**Calculated band gaps of crystals that contain oxygen**

Listed below are 15 crystals that contain oxygen together with their band gaps, as calculated with PBEsol in ABINIT. Only the mean atomic mass is not a calculated quantity here. It is determined by the chemical formula.

| crystal | structure | band gap (eV) | mean atomic mass (u) |
|---|---|---|---|
| ZrHf3O8 | Cmmm | 3.455 | 63 |
| TiO2 | P6_3/mmc | 3.371 | 27 |
| VZn2AsO7 | Cm | 2.618 | 34 |
| NbSbO4 | Pna2_1 | 2.603 | 46 |
| Na2NbNO6 | R32 | 1.901 | 25 |
| TiAl2PbO6 | P4/mmm | 0.557 | 41 |
| Cd2Sb2O7 | Fd-3m | 0.548 | 53 |
| Li5BiO | F-43m | 0.159 | 37 |
| V3WO8 | P2/m | 0.000 | 39 |
| Sc3ZnO | Pm-3m | 0.000 | 43 |
| Ti3WO8 | P2/m | 0.000 | 38 |
| PbGeO3 | cubic perovskite | 0.000 | 66 |
| Li3NbV3O8 | C2/m | 0.000 | 26 |
| SrCoO3 | cubic perovskite | 0.000 | 39 |
| Sr2NbRuO6 | P4/mmm | 0.000 | 47 |

The band gap does not follow the mean atomic mass in any recognisable way across this set. As a rule, the band gaps from PBEsol fall below those found in measurements.